We tabulate the entropy at 298 K and minimum optical phonon frequency for 9 crystals of the Cu3Au type. Every entry was calculated. The method is PBEsol, and the program is VASP.

| crystal | entropy at 298 K (J/(K·mol of atoms)) | min. optical phonon at Γ (cm⁻¹) |
|---|---|---|
| InAg3 | 44.8 | 97 |
| AgPt3 | 39.3 | 125 |
| MgAg3 | 39.3 | 107 |
| ZrPt3 | 37.2 | 117 |
| ScPd3 | 34.7 | 140 |
| TaIr3 | 34.4 | 130 |
| HfAl3 | 27.0 | 200 |
| Ti3Al | 26.9 | 217 |
| Ni3Si | 25.2 | 209 |

The minimum optical phonon frequency ranges from 97 cm⁻¹ to 217 cm⁻¹. The low end is InAg3. The high end is Ti3Al. The minimum optical phonon frequency mostly falls as the entropy at 298 K grows. A few crystals may break this pattern. AgPt3 and ZrPt3 go against this tendency. AgPt3 has the higher entropy at 298 K, 39.3 J/(K·mol of atoms) against 37.2 J/(K·mol of atoms). Yet its minimum optical phonon frequency is higher, 125 cm⁻¹ against 117 cm⁻¹. Split the table by whether the crystals contain silver. The 3 that do have a mean minimum optical phonon frequency of 110 cm⁻¹. The rest have 169 cm⁻¹.